### Data on mean nearest-neighbour distance and density for crystals of three elements

Calculations with PET-MAD-S 1.6 in UPET gave the mean nearest-neighbour distance and density shown here for 19 crystals of three elements. The mean atomic mass derives from the composition alone and was not part of the calculations.

\begin{tabular}{lrrr}
\hline
crystal & mean nearest-neighbour distance (Å) & density (g/cm³) & mean atomic mass (u) \\
\hline
Pb4SeS3 (Pmmm) & 2.9973 & 7.587 & 125 \\
SrPd2Sb2 (I4/mmm) & 2.8505 & 7.612 & 109 \\
Cd4Se3S (Pmmm) & 2.7842 & 6.709 & 90 \\
TiNbRu2 (Heusler) & 2.7121 & 9.270 & 86 \\
LaGa3Au (I-4m2) & 2.6955 & 8.967 & 109 \\
TiAl6W (Cmmm) & 2.6804 & 5.404 & 49 \\
KSbS2 (C2/c) & 2.6345 & 3.129 & 56 \\
Nb2AsP (Cc) & 2.5551 & 7.229 & 73 \\
AlIn2As3 (Cmc2\_1) & 2.5445 & 5.035 & 80 \\
Y2InN3 (Immm) & 2.3864 & 6.618 & 56 \\
Cd2SnF6 (I4/mmm) & 2.3645 & 6.032 & 51 \\
Nb2BP (P6\_3/mmc) & 2.3560 & 6.668 & 57 \\
MgZn4S5 (R3m) & 2.3409 & 3.674 & 45 \\
ZrMoC2 (P4/mmm) & 2.2466 & 7.591 & 53 \\
Ta3NbC2 (C2/m) & 2.1921 & 13.150 & 110 \\
LuYF6 (Fm-3m) & 2.1326 & 3.951 & 47 \\
Al7P3N4 (R3m) & 2.0213 & 2.836 & 24 \\
K3SiH7 (P4/mbm) & 2.0182 & 1.660 & 14 \\
VInO4 (Cmcm) & 1.7763 & 4.676 & 38 \\
\hline
\end{tabular}

Where the mean nearest-neighbour distance is larger, the mean atomic mass is mostly higher as well. The tendency does not hold in every case. Compare TiAl6W and Ta3NbC2: the former has the larger mean nearest-neighbour distance (2.6804 Å against 2.1921 Å), but its mean atomic mass is lower (49 u against 110 u).